The table below lists the Fermi velocity and maximum atomic spin moment of 12 crystals that contain cobalt. All values were calculated with LDA (VWN) in FLEUR. The crystal structures themselves come from an earlier relaxation with PBEsol, a separate method.

| crystal | structure | mean Fermi velocity (×10⁵ m/s) | max. spin moment of an atom (μB) |
|---|---|---|---|
| MnCoIrSi | F-43m | 4.62 | 3.16 |
| CoCuAgSn | F-43m | 4.54 | 0.00 |
| Co2Pd | CdI2 type | 3.79 | 1.76 |
| CoPdPt | Imm2 | 3.38 | 1.95 |
| CoNiRu2 | Cm | 2.99 | 0.63 |
| TiAlCoIr | Pmmm | 2.89 | 0.61 |
| AlCoIr2 | P3m1 | 2.70 | 0.87 |
| CoNiPd2 | Cm | 2.67 | 1.91 |
| TiAlCoIr | P4mm | 2.38 | 0.00 |
| HfCoNiRu | F-43m | 1.79 | 1.74 |
| TaCoNiRu | F-43m | 1.69 | 1.52 |
| CoNiCuRu | F-43m | 1.21 | 1.66 |

For this set of crystals, there is no clear link between the Fermi velocity and the maximum atomic spin moment. For MnCoIrSi, the Fermi velocity is 4.62 ×10⁵ m/s and the maximum atomic spin moment is 3.16 μB. For CoCuAgSn, the Fermi velocity is close at 4.54 ×10⁵ m/s, but the maximum atomic spin moment is clearly different at 0.00 μB.